Here are 7 crystals of three elements. Their bulk modulus and estimated Vickers hardness were calculated with PBEsol in the unnamed code.

```
crystal           bulk modulus (GPa)  estimated Vickers hardness (GPa)
Ge5SnN8 (Pm)                   144.0                              9.80
Al3GaP4 (Pm)                    86.4                              6.91
Al6As5P (Cm)                    74.5                              6.13
Si5Ge7Sn2 (Imm2)                70.1                              6.98
Ga4In3As7 (R3m)                 61.5                              5.01
Ga6Sb5P (Pmm2)                  54.2                              4.86
In2SbP (P3m1)                   51.2                              3.54
```

Where the estimated Vickers hardness is higher, the bulk modulus is mostly higher as well. One exception is Si5Ge7Sn2. Its estimated Vickers hardness is higher than that of Al3GaP4 (6.98 GPa vs 6.91 GPa), but its bulk modulus is lower (70.1 GPa vs 86.4 GPa). The highest bulk modulus belongs to Ge5SnN8 (144.0 GPa) and the lowest to In2SbP (51.2 GPa).